## Zinc-doped crystals and their calculated substitution energy, change in volume per atom and maximum atomic spin moment

Listed here are 8 zinc-doped crystals together with their substitution energy, change in volume per atom and maximum atomic spin moment, which were computed with PBEsol using GPAW 26.7.0.

| crystal | crystal structure | defect | substitution energy (eV) | change in volume (%) | max. spin moment of an atom (μB) |
|---|---|---|---|---|---|
| LiCl | R-3m | Zn-doped, +1% biaxial strain in the (111) plane, cell of 32 atoms | 3.9 | 1.388 | 0.4 |
| KGaF4 | I-4m2 | Zn-doped, cell of 30 atoms | 3.8 | 0.623 | 0.2 |
| CsLi2Cl3 | Cmcm | Zn-doped, cell of 24 atoms | 3.6 | 4.599 | 0.3 |
| Cu3AgI4 | P-43m | Zn-doped, cell of 32 atoms | 1.0 | 0.680 | 0.3 |
| MnGaCo2 | Heusler | Zn-doped, cell of 32 atoms | 0.4 | 0.134 | 2.6 |
| VCu3Se4 | P-43m | Zn-doped, cell of 32 atoms | 0.2 | 1.373 | 0.5 |
| MnGa4 | Im-3m | Zn-doped, cell of 30 atoms | 0.1 | -0.257 | 0.9 |
| Al2CoO4 | spinel | Zn-doped, cell of 28 atoms | -2.1 | 0.046 | 2.4 |

The change in volume per atom and the substitution energy tend to rise together: where the change in volume per atom is larger, the substitution energy is mostly higher too. Zn-doped VCu3Se4 and Zn-doped KGaF4 go against this: Zn-doped VCu3Se4 has the larger change in volume per atom of the two (1.373 % against 0.623 %), yet its substitution energy is lower (0.2 eV against 3.8 eV).

Averaged over the 3 entries that contain gallium, the change in volume per atom is 0.167 %, compared with 1.617 % for the rest. Similar changes in volume per atom, 1.388 % for Zn-doped LiCl and 1.373 % for Zn-doped VCu3Se4, go here with distinctly different substitution energies, 3.9 eV and 0.2 eV. Each defect is taken as neutral, and its energy is referred to the pure elements as the source and sink of atoms.